# Table of Fermi velocities for crystals that contain iron

16 crystals that contain iron listed. Their Fermi velocities were calculated with revPBE, run in GPAW. Structures were relaxed beforehand with a different method, PBEsol. Mean atomic mass here is a formula value, not an output of the runs.

| crystal | structure | mean Fermi velocity (×10⁵ m/s) | mean atomic mass (u) |
|---|---|---|---|
| FeO | P4_2/mmc | 1.67 | 35.9 |
| FeSi | zinc blende | 1.99 | 42.0 |
| FeSi | CsCl type | 2.07 | 42.0 |
| Fe3Pd | P-6m2 | 2.14 | 68.5 |
| Fe3Si | Fm-3m | 2.30 | 48.9 |
| Fe2CoNi | P4/mmm | 2.47 | 57.3 |
| FeSi | rock salt | 2.58 | 42.0 |
| MnFeNiPd | P3m1 | 2.71 | 69.0 |
| FePd | CsCl type | 2.92 | 81.1 |
| FeCo3 | P4/mmm | 3.23 | 58.2 |
| AlFe | CsCl type | 3.28 | 41.4 |
| FeCoNiPd | Pmmm | 3.42 | 70.0 |
| FeCoNiPt | Pmmm | 3.55 | 92.1 |
| FeW3 | R-3m | 4.58 | 151.8 |
| FePd3 | P4/mmm | 4.73 | 93.8 |
| FePd | P4/mmm | 4.84 | 81.1 |

The Fermi velocity of FePd (P4/mmm) is the highest here, 4.84 ×10⁵ m/s. That of FeO is the lowest, 1.67 ×10⁵ m/s. Mean atomic mass and Fermi velocity tend to rise together here. There are exceptions. Fe3Pd and AlFe go against this. Mean atomic mass: 68.5 u for Fe3Pd, 41.4 u for AlFe. Fermi velocity: 2.14 ×10⁵ m/s for Fe3Pd, 3.28 ×10⁵ m/s for AlFe. So Fe3Pd has the higher mean atomic mass but the lower Fermi velocity. 4 crystals contain silicon. Their mean Fermi velocity is 2.23 ×10⁵ m/s. The others average 3.29 ×10⁵ m/s. FeSi (zinc blende) and AlFe barely differ in mean atomic mass (42.0 u, 41.4 u). In Fermi velocity they are well apart (1.99 ×10⁵ m/s, 3.28 ×10⁵ m/s).

The calculations say nothing about whether each crystal can be made. Some of them exist only on paper.